### Calculated density of states near the Fermi level, volume per atom and maximum atomic spin moment for crystals that contain iron

For 9 crystals that contain iron, density of states near the Fermi level, volume per atom and maximum atomic spin moment were calculated with TM using VASP and are tabulated below.

| crystal | DOS within 0.2 eV of the Fermi level (states/eV per atom) | volume per atom (Å³) | max. spin moment of an atom (μB) |
|---|---|---|---|
| FePd3 (Cu3Au type) | 0.79 | 14.144 | 3.31 |
| Fe2RuSn (F-43m) | 0.64 | 13.981 | 2.84 |
| Fe2NiSn (F-43m) | 0.52 | 13.124 | 2.75 |
| Fe2Si (P-3m1) | 0.44 | 10.449 | 2.58 |
| Fe2PtSn (F-43m) | 0.41 | 14.656 | 2.90 |
| FeCo (CsCl type) | 0.66 | 11.129 | 2.79 |
| Fe2IrSn (F-43m) | 0.52 | 14.226 | 2.91 |
| AlFe3 (Fm-3m) | 0.87 | 11.452 | 2.34 |
| Ba2FePbO6 (Fm-3m) | 0.11 | 13.967 | 2.77 |

FePd3 has the largest maximum atomic spin moment (3.31 μB), AlFe3 the smallest maximum atomic spin moment (2.34 μB). Crystals with a larger maximum atomic spin moment mostly have a larger volume per atom. FePd3 is an exception: its maximum atomic spin moment is larger than that of Fe2PtSn (3.31 μB against 2.90 μB), yet its volume per atom is smaller (14.144 Å³ against 14.656 Å³). For FeCo the maximum atomic spin moment is 2.79 μB and the volume per atom 11.129 Å³, for Ba2FePbO6 they are 2.77 μB and 13.967 Å³. Similar maximum atomic spin moment, clearly different volume per atom.